Crystals that contain oxygen: calculated band gap and volume per atom

This table collects calculated band gap and volume per atom for 10 crystals that contain oxygen, obtained with PBE in VASP 6.6.1.

```
crystal            structure  band gap (eV)  volume per atom (Å³)
Al3BiO6                   R3           2.72                10.301
MgHfO3      cubic perovskite           0.75                13.475
Sr2ZrTiO6             P4/mcc           2.53                13.239
HfSnPb2O6               I4/m           2.40                14.040
CsO2                  I4/mmm           0.00                24.405
KLiTa2O6                  R3           2.71                12.890
Sr3Zr2NbO9            P4/mmm           0.00                14.173
Cs2LaTa2O8            P4/mmm           0.00                18.171
PtIrO4               P-42_1m           0.00                11.135
Bi4TeSO4              P4/nmm           0.00                19.560
```

The volume per atom generally runs against the band gap: a larger band gap mostly comes with a smaller volume per atom. HfSnPb2O6 has a larger band gap than PtIrO4 (2.40 eV against 0.00 eV), yet its volume per atom is larger: 14.040 Å³ against 11.135 Å³. The largest volume per atom in the table belongs to CsO2 (24.405 Å³), the smallest to Al3BiO6 (10.301 Å³).

Measured band gaps are usually larger than those obtained with PBE.